**Maximum atomic spin moment and surface energy in films with (001) faces that contain copper, computed values**

Each row is one of 9 films with (001) faces that contain copper. The columns give the maximum atomic spin moment and surface energy. These are calculated values (PBEsol, GPAW 26.7.0).

```
crystal           crystal structure    film  max. spin moment of an atom (μB)  surface energy (J/m²)
Ni2Cu3(001)                    C2/m  10.6 Å                              0.26                    2.6
NiCu(001)                    P4/nmm  21.1 Å                              0.43                    1.8
Rb2CuBr2Cl2(001)               Cmce   7.1 Å                              0.46                    0.1
Ni2Cu2Ru(001)                  C2/m   4.1 Å                              0.65                    2.1
CoCu(001)                      Pmmn  20.1 Å                              1.58                    2.1
Co3Cu2(001)                    C2/m   7.9 Å                              1.69                    2.4
Co2Cu3(001)                    Immm  12.6 Å                              1.73                    3.3
Co2NiCu2(001)                  Immm   6.2 Å                              1.81                    3.2
Co2Ni2Cu(001)                  Immm  18.6 Å                              1.86                    2.9
```

The maximum atomic spin moment is largest for Co2Ni2Cu(001) (1.86 μB) and smallest for Ni2Cu3(001) (0.26 μB). Compare the maximum atomic spin moment and surface energy columns. Mostly, where the maximum atomic spin moment is larger, the surface energy is higher too. Not all crystals follow it. Ni2Cu2Ru(001) has a larger maximum atomic spin moment than Ni2Cu3(001), 0.65 μB versus 0.26 μB. Its surface energy, however, is lower: 2.1 J/m² versus 2.6 J/m². Take the 5 crystals that contain cobalt. On average, their maximum atomic spin moment is 1.73 μB. The other crystals average 0.45 μB.